Results for crystals of space group Pm: effective electron mass, static permittivity and refractive index

I computed the effective electron mass, static permittivity and refractive index for 10 crystals of space group Pm with PBEsol, using VASP, and collect the results in the following table. I obtained the mean atomic mass from the formula of each crystal, not from the calculations.

```
crystal      electron mass (mₑ)  static relative permittivity  long-wavelength refractive index  mean atomic mass (u)
Mg4Te2SeS                  0.21                          7.97                             2.282                  57.9
MgBe3O4                    0.49                          8.00                             1.765                  14.4
Zn4SeS3                    0.15                          9.17                             2.510                  54.6
Al4SeS3                    0.94                          9.23                             2.514                  35.4
Si3Ge2SnN8                 0.37                         10.46                             2.223                  32.9
Al3GaO6                    0.43                         13.05                             1.887                  24.7
ScAlB2N4                   0.88                         14.04                             2.482                  18.7
Ga3InS4                    0.33                         14.75                             3.053                  56.5
AlGaIn2SeS3                0.37                         17.76                             3.212                  62.7
Ga2In2SeS3                 0.24                         19.23                             3.321                  68.0
```

- The effective electron mass and the mean atomic mass tend to move in opposite directions: where the effective electron mass is larger, the mean atomic mass is mostly lower.
- The tendency does not hold for AlGaIn2SeS3 and Zn4SeS3: although the effective electron mass of AlGaIn2SeS3 (0.37 mₑ) is larger than that of Zn4SeS3 (0.15 mₑ), the mean atomic mass of AlGaIn2SeS3 (62.7 u) is higher than that of Zn4SeS3 (54.6 u).
- The same happens for Al4SeS3 and MgBe3O4. Of the two, Al4SeS3 has the larger effective electron mass (0.94 mₑ, compared with 0.49 mₑ for MgBe3O4), and still its mean atomic mass, 35.4 u, is higher than the 14.4 u I get for MgBe3O4.
- The effective electron mass is largest for Al4SeS3, with 0.94 mₑ, and smallest for Zn4SeS3, with 0.15 mₑ.
- Split into two groups, the table gives a mean effective electron mass of 0.66 mₑ for the 4 crystals that contain aluminium and 0.30 mₑ for all others.